This table covers band gaps for 8 crystals of space group R-3m. The numbers come from calculations. They were run in VASP with PBE. The mean atomic mass is not a calculated result. It follows from the formula. PBE tends to underestimate band gaps. Measured values are usually larger.

| crystal | mean atomic mass (u) | band gap (eV) |
|---|---|---|
| MgZn3O4 | 35.6 | 1.400 |
| Mg2SeS | 39.9 | 1.928 |
| Al2Ga2C3 | 32.8 | 0.353 |
| Al3NO3 | 20.4 | 4.024 |
| AgAuHg6 | 188.5 | 0.000 |
| AuSbTe2 | 143.5 | 0.000 |
| Fe5Ni3Pt2 | 84.5 | 0.000 |
| LaCeH6 | 35.6 | 0.000 |

The band gap and the mean atomic mass tend to move in opposite directions. A larger band gap usually comes with a lower mean atomic mass. An exception is Mg2SeS compared with Al2Ga2C3. Its band gap is larger: 1.928 eV versus 0.353 eV. Its mean atomic mass is higher: 39.9 u versus 32.8 u.